# Results for crystals of space group Pmm2: effective electron mass and band gap

We calculate the effective electron mass and band gap of 9 crystals of space group Pmm2 with PW91 in SIESTA, and the table below gives the results. The crystal structures come from an earlier relaxation with PBEsol.

| crystal | electron mass (mₑ) | band gap (eV) |
|---|---|---|
| Mg2ZrGeO6 | 0.4 | 2.52 |
| Mg2ZrSiO6 | 0.4 | 2.50 |
| Mg2ZrTiO6 | 0.5 | 2.73 |
| Ta2O5 | 0.6 | 1.95 |
| BaSrZr2O6 | 0.6 | 3.20 |
| SrCaZr2O6 | 0.6 | 3.31 |
| Ba3ZrTi2O9 | 0.7 | 2.15 |
| SrZr2SnO6 | 0.8 | 2.86 |
| Sr2TiSnO6 | 1.2 | 2.32 |

- No clear tendency connects band gap and effective electron mass in the table.
- We split the table into the 4 crystals that contain strontium and the others. The mean band gap is 2.92 eV for the first group and 2.37 eV for the second.
- Ta2O5 gives the smallest band gap we find in this table, 1.95 eV, while SrCaZr2O6 gives the largest band gap, 3.31 eV.

PW91 tends to underestimate band gaps compared with measurement.